### Calculated elastic constant C12 and lattice parameter a of crystals of space group R3 that contain gold

Below are 6 crystals of space group R3 that contain gold with their elastic constant C12 and lattice parameter a, all calculated with PET-OMat-S using UPET.

| crystal | C12 (GPa) | a (Å) |
|---|---|---|
| LiMnBe3Au3 | 178 | 6.988 |
| MnBe3AgAu3 | 151 | 7.112 |
| MnBe3CdAu3 | 143 | 7.240 |
| MnBe3Au3Hg | 126 | 7.240 |
| CoAuSn2 | 86 | 7.211 |
| NiAuSn2 | 83 | 7.317 |

Where the elastic constant C12 is higher, the lattice parameter a tends to be smaller. The tendency does not hold for MnBe3CdAu3 against CoAuSn2. With an elastic constant C12 of 143 GPa against 86 GPa, MnBe3CdAu3 still has a lattice parameter a of 7.240 Å, which is larger than the 7.211 Å of CoAuSn2. The elastic constant C12 ranges from 83 GPa for NiAuSn2 to 178 GPa for LiMnBe3Au3.